# Computed electron affinity, band gap and ionisation energy of sheets that contain tin

The electron affinity, band gap and ionisation energy of 11 sheets that contain tin were determined by HSE06@PBE calculations in GPAW 26.7.0 and are presented below. All calculations were performed on structures previously relaxed at the r2SCAN+D3(BJ) level.

| crystal | form | electron affinity (eV) | band gap (eV) | ionisation energy (eV) |
|---|---|---|---|---|
| HfSn2S6 | 2 layers | 5.3 | 1.879 | 7.2 |
| Hf2SnS6 | single layer | 5.2 | 1.968 | 7.1 |
| SnS2 | 3 layers | 4.9 | 2.377 | 7.3 |
| GeSn3Se8 | 2 layers | 5.3 | 0.967 | 6.3 |
| SnSe2 | 4 layers | 5.1 | 1.302 | 6.4 |
| GeSnS4 | single layer | 4.1 | 2.411 | 6.5 |
| PtSnSe2S2 | 3 layers | 4.6 | 1.599 | 6.2 |
| SnF4 | 4 layers | 6.8 | 5.827 | 12.6 |
| Sn4TeSe4S3 | single layer | 5.1 | 1.343 | 6.4 |
| PtSn2S6 | 2 layers | 4.6 | 2.288 | 6.9 |
| ZrSn3S8 | 2 layers | 5.5 | 1.768 | 7.3 |

With some exceptions, the crystals with a higher ionisation energy also show a larger band gap. This tendency is not without exceptions. Although ZrSn3S8 has the higher ionisation energy (7.3 eV against 6.5 eV for GeSnS4), its band gap of 1.768 eV is smaller than that of GeSnS4, 2.411 eV.